### Calculated distance to the site's neighbours and change in volume per atom of point defects in crystals that contain tantalum

Below are 11 point defects in crystals that contain tantalum with their distance to the site's neighbours and change in volume per atom, each calculated with LDA using VASP.

```
crystal    crystal structure                      defect  mean distance to neighbours (Å)  change in volume (%)
Ta2O5                   Cmmm                    12.5% Zr                             2.07                 1.192
TaV2N3                 P-6m2                     8.33% O                             2.08                 0.170
TaPbS2              P6_3/mmc                       25% O                             2.17                -8.213
TaNbC2                 P-6m2   O-doped, cell of 32 atoms                             2.18                -0.200
TaNbN2                  Pmm2                     6.25% C                             2.21                 0.270
TiTaNbC3                I4mm  Zr-doped, cell of 30 atoms                             2.24                 1.018
TaNbVN3                 P3m1  Na-doped, cell of 24 atoms                             2.25                -0.223
TiTa2NbC4               Cmmm                    6.25% Ge                             2.40                 3.628
TaB2                  P6/mmm                      25% Nb                             2.42                 0.131
TaMoSi3Ge               P4mm                    16.7% Zn                             2.65                 1.139
Ta3Sn                  Pm-3n                    12.5% In                             2.93                 0.036
```

The distance to the site's neighbours and the change in volume per atom do not show any clear connection across these crystals. With almost equal distance to the site's neighbours (2.17 Å for TaPbS2 with 25% O, 2.18 Å for O-doped TaNbC2), these two still differ clearly in change in volume per atom: -8.213 % against -0.200 %. The distance to the site's neighbours is largest for Ta3Sn with 12.5% In, with 2.93 Å, and smallest for Ta2O5 with 12.5% Zr, with 2.07 Å.